Calculated mean nearest-neighbour distance and density for crystals that contain oxygen

The mean nearest-neighbour distance and density in this table come from PET-OMAD-S calculations in UPET 0.3.1 and cover 14 crystals that contain oxygen. Mean atomic masses are not from the calculations but from the formulas.

```
crystal              mean atomic mass (u)  mean nearest-neighbour distance (Å)  density (g/cm³)
AgReO4 (I4_1/a)                     59.68                                 1.86            7.332
CoPdO2 (R-3m)                       49.34                                 1.91            8.142
Bi2O3 (P-42_1c)                     93.19                                 2.13            9.261
MgAlGaO4 (Imma)                     26.43                                 1.94            4.393
Sr3ZrTi2O9 (P4/mmm)                 39.59                                 2.12            5.222
LiLaW2O8 (I-4)                      53.46                                 1.91            6.572
AgNbO3 (R-3)                        49.75                                 2.00            6.257
HfSnO4 (Pmn2_1)                     60.20                                 2.07            8.141
W3MoO12 (Amm2)                      52.47                                 1.83            6.258
Mg2ZnO3 (I4/mmm)                    27.00                                 2.11            4.720
ScAlO3 (I4/mcm)                     23.99                                 1.91            4.264
K3IO (Pm-3m)                        52.04                                 2.85            2.966
ScInCdO4 (R3m)                      48.03                                 2.11            5.816
KClO4 (I4_1/a)                      23.09                                 1.69            2.533
```

Of all entries, K3IO has the largest mean nearest-neighbour distance, at 2.85 Å, and KClO4 has the smallest, at 1.69 Å. I looked for a link between mean atomic mass and mean nearest-neighbour distance here and did not find a clear one.